**Point defects in crystals that contain titanium: distance to the site's neighbours and change in volume per atom**

The numbers in this table are calculated, not measured: distance to the site's neighbours and change in volume per atom for 10 point defects in crystals that contain titanium, from PBEsol runs in VASP.

| crystal | crystal structure | defect | mean distance to neighbours (Å) | change in volume (%) |
|---|---|---|---|---|
| BaTiO3 | Amm2 | La-doped, cell of 30 atoms | 2.736 | -2.61 |
| Zr2HfTiN4 | P2/m | 25% W, +1.2% biaxial strain in the (001) plane | 2.259 | -1.19 |
| Ti4Al2CN | P-3m1 | Si-doped, cell of 32 atoms | 2.888 | -1.05 |
| HfTi3C3N | R3m | W-doped, cell of 32 atoms | 2.165 | -0.05 |
| KLaTi2O6 | Amm2 | 8.33% F | 2.141 | 1.22 |
| TiAl6W | C2/m | Cd-doped, cell of 24 atoms | 2.826 | 1.59 |
| Zr3Ti2Si3 | P6_3/mcm | 25% Hf | 2.742 | 2.02 |
| Ti2CuAu | P4mm | 12.5% Zr | 2.937 | 2.54 |
| Hf2Ti5N7 | C2/m | Bi-doped, cell of 28 atoms | 2.335 | 4.82 |
| TiO2 | rutile | 25% In | 2.130 | 7.00 |

The change in volume per atom of TiO2 with 25% In is largest in the table at 7.00 %, while that of La-doped BaTiO3 is smallest at -2.61 %. In this table, distance to the site's neighbours and change in volume per atom don't show any clear relation. KLaTi2O6 with 8.33% F and TiO2 with 25% In sit side by side in distance to the site's neighbours, at 2.141 Å and 2.130 Å, but come apart in change in volume per atom, at 1.22 % and 7.00 %.